Calculated formation energy, lattice parameter a and density for crystals of the CsCl type

We used GPAW 26.7.0 with r2SCAN to calculate the formation energy, lattice parameter a and density of 6 crystals of the CsCl type, and the table summarizes what came out. The mean atomic mass listed in the table is taken from the formula rather than from the calculations.

<table>
<tr><th>crystal</th><th>formation energy (eV/atom)</th><th>a (Å)</th><th>mean atomic mass (u)</th><th>density (g/cm³)</th></tr>
<tr><td>TiMo</td><td>−0.010</td><td>3.1575</td><td>71.9</td><td>7.586</td></tr>
<tr><td>BePd</td><td>−0.573</td><td>2.8208</td><td>57.7</td><td>8.540</td></tr>
<tr><td>CaPd</td><td>−0.664</td><td>3.5145</td><td>73.2</td><td>5.604</td></tr>
<tr><td>YAs</td><td>−1.256</td><td>3.5705</td><td>81.9</td><td>5.977</td></tr>
<tr><td>YP</td><td>−1.271</td><td>3.4733</td><td>59.9</td><td>4.751</td></tr>
<tr><td>CsI</td><td>−1.916</td><td>4.6135</td><td>129.9</td><td>4.394</td></tr>
</table>

As a rule, though not in every case, the crystals with a higher mean atomic mass are also those with a larger lattice parameter a. TiMo and YP go against this tendency: with a mean atomic mass of 71.9 u, TiMo exceeds YP (59.9 u) in this respect, yet its lattice parameter a, 3.1575 Å, is smaller than that of YP, 3.4733 Å.